**Calculated density of states near the Fermi level, work function and surface energy of films with (100) faces**

For 8 films with (100) faces, we report the density of states near the Fermi level, work function and surface energy as obtained from calculations with PBEsol, run in VASP 6.6.1.

```
crystal	crystal structure	film	DOS within 0.2 eV of the Fermi level (states/eV per atom)	work function (eV)	surface energy (J/m²)
KCo2SbAs(100)	I4mm	3.8 Å	1.320	4.252	1.054
TiTaSi4(100)	Amm2	3.5 Å	0.990	4.715	2.246
Mn2As(100)	P4/nmm	5.3 Å	0.894	4.125	1.710
YNi2Si2(100)	I4/mmm	7.8 Å	0.648	4.251	2.022
SbSe3(100)	P4/mmm	11.6 Å	0.525	4.785	0.134
SnBi(100)	I-4m2	15.5 Å	0.510	4.066	0.352
SrNiAgAs2(100)	I-4m2	8.5 Å	0.509	3.855	0.794
Ag2Pd(100)	C2/m	6.9 Å	0.391	4.923	1.210
```

Of all entries, Ag2Pd(100) has the largest work function, at 4.923 eV, while SrNiAgAs2(100) has the smallest work function, at 3.855 eV. In this table, the work function and the surface energy show no clear relation to each other. Averaged over the 3 crystals that contain arsenic, the work function is 4.077 eV. For the remaining crystals the mean is 4.548 eV.